# The lattice parameter a and maximum zone-centre phonon frequency without LO shift of crystals with the rock-salt structure

What follows is a set of 11 crystals with the rock-salt structure, with the lattice parameter a and maximum zone-centre phonon frequency without LO shift of each worked out by calculation with PBE+D3(BJ) in CP2K 2026.2.

```
crystal   a (Å)  max. phonon at Γ, no LO shift (cm⁻¹)
CsI      7.7198                                 64.74
InTe     6.2061                                 87.78
LaAs     6.1353                                137.99
SrS      6.0175                                186.57
LaP      5.9995                                182.25
AgCl     5.5278                                117.05
LuS      5.3129                                286.40
ZnSe     5.3063                                 81.85
SrO      5.1635                                209.61
CdO      4.7516                                249.91
LuN      4.7237                                247.34
```

The maximum zone-centre phonon frequency without LO shift spans the range from 64.74 cm⁻¹ for CsI to 286.40 cm⁻¹ for LuS. As a loose trend, the lattice parameter a is smaller in those crystals whose maximum zone-centre phonon frequency without LO shift is higher. The comparison of SrS with ZnSe goes against the trend. With 186.57 cm⁻¹ to 81.85 cm⁻¹, SrS has the higher maximum zone-centre phonon frequency without LO shift, but with 6.0175 Å to 5.3063 Å, its lattice parameter a is the larger of the two. LuS and SrO break the pattern too: LuS has the higher maximum zone-centre phonon frequency without LO shift (286.40 cm⁻¹ against 209.61 cm⁻¹), yet its lattice parameter a, at 5.3129 Å, is larger than that of SrO (5.1635 Å).